### Results for crystals of space group I-42d: lattice parameter c, band gap and density

The following table lists 8 crystals of space group I-42d together with their lattice parameter c, band gap and density, values that were obtained from PW91 calculations carried out in SIESTA. The column of mean atomic masses stands apart from the rest, as these values follow from the formula rather than from the calculations.

| crystal | c (Å) | mean atomic mass (u) | band gap (eV) | density (g/cm³) |
|---|---|---|---|---|
| GaAgTe2 | 12.38 | 108.2 | 0.16 | 5.59 |
| AlAgTe2 | 12.24 | 97.5 | 1.13 | 5.09 |
| AlCuTe2 | 12.17 | 86.4 | 1.10 | 5.02 |
| AlAgS2 | 10.48 | 49.7 | 2.02 | 3.77 |
| MgSiAs2 | 10.89 | 50.6 | 1.33 | 3.43 |
| AlCuS2 | 10.61 | 38.7 | 1.90 | 3.37 |
| MgSiN2 | 8.04 | 20.1 | 3.47 | 3.06 |
| MgSiP2 | 10.32 | 28.6 | 1.40 | 2.20 |

On the whole, crystals with a larger lattice parameter c also tend to have a higher mean atomic mass, although the tendency is not without exceptions. AlCuS2 runs against this tendency: its lattice parameter c of 10.61 Å is larger than that of AlAgS2 (10.48 Å), yet its mean atomic mass, 38.7 u, is lower than the 49.7 u found for AlAgS2. A steady rise in the lattice parameter c is found along MgSiN2 8.04 Å, MgSiP2 10.32 Å, MgSiAs2 10.89 Å, where one element is exchanged for the next one down its group. Within this set, GaAgTe2 has the largest lattice parameter c, at 12.38 Å, whereas MgSiN2 has the smallest lattice parameter c, at 8.04 Å.